### A table of formation energy and volume per atom for crystals of space group C2/m

Here we have 11 crystals of space group C2/m, and for each one the formation energy and volume per atom were calculated with PBEsol, using the unnamed plane-wave code.

| crystal | formation energy (eV/atom) | volume per atom (Å³) |
|---|---|---|
| Co6Ru | 0.103 | 10.749 |
| In3Cu5O4 | -0.379 | 15.785 |
| Pd3PtSi8 | -0.363 | 15.600 |
| HfGeO4 | -2.545 | 12.786 |
| Ba2LaTaO6 | -3.170 | 15.844 |
| CoRuSi4 | -0.512 | 13.411 |
| MnRu5Sn6 | -0.051 | 19.202 |
| Cd8Te4Se3S | -0.356 | 24.274 |
| CoCu2 | 0.125 | 11.010 |
| Ti2NiSe2S2 | -1.138 | 16.239 |
| ScCN | -0.579 | 11.334 |

Knowing the volume per atom of a crystal here doesn't tell you much about its formation energy, since the two aren't related in any obvious way. If you split the table, the 3 crystals that contain cobalt come to a mean volume per atom of 11.723 Å³, and the rest to 16.383 Å³.